For 6 nitrogen-doped crystals, the gap between filled and empty levels, maximum atomic spin moment and substitution energy were calculated with PBE in VASP 6.6.1. The results follow.

```
crystal    crystal structure                     defect  gap between filled and empty levels (eV)  max. spin moment of an atom (μB)  substitution energy (eV)
KNbO3                   P4mm  N-doped, cell of 40 atoms                                     0.000                             0.424                       5.3
ZrHf3O8                 Pmm2  N-doped, cell of 24 atoms                                     0.366                             0.432                       5.6
LaBO3                 P2_1/m  N-doped, cell of 30 atoms                                     0.958                             0.501                       5.2
HfO2                  Pca2_1  N-doped, cell of 24 atoms                                     0.963                             0.503                       5.2
ZrTiPb2O6               P4mm  N-doped, cell of 40 atoms                                     0.000                             0.405                       5.2
Al2O3                   R-3c  N-doped, cell of 40 atoms                                     1.033                             0.512                       5.5
```

A larger maximum atomic spin moment generally goes with a larger gap between filled and empty levels. The defects carry no charge. Atoms removed or added are exchanged with the pure elements.